Mean nearest-neighbour distance, work function, density of states near the Fermi level and energy above the bulk for a set of single layers

The following table gives calculated values for 10 single layers: the mean nearest-neighbour distance, work function, density of states near the Fermi level and energy above the bulk, obtained with r2SCAN+rVV10 in VASP.

| crystal | mean nearest-neighbour distance (Å) | work function (eV) | DOS within 0.2 eV of the Fermi level (states/eV per atom) | energy above the bulk (J/m²) |
|---|---|---|---|---|
| TaMoS4 | 2.43 | 6.11 | 0.4 | 0.385 |
| TaMoSe4 | 2.55 | 5.61 | 0.5 | 0.395 |
| FeBr2 | 2.60 | 5.25 | 0.8 | 0.223 |
| TaS2 | 2.47 | 5.14 | 0.5 | 0.370 |
| PtTe | 2.60 | 4.77 | 0.5 | 0.656 |
| CoPS3 | 2.12 | 4.74 | 0.5 | 0.320 |
| YCl | 2.77 | 4.67 | 1.7 | 0.218 |
| Ti2Te2C | 2.38 | 4.63 | 0.8 | 0.361 |
| HfTaTe4 | 2.82 | 4.56 | 0.5 | 0.351 |
| ReSnS4 | 2.29 | 3.52 | 0.4 | 0.866 |

Comparing the work function with the density of states near the Fermi level, no clear pattern appears in these data.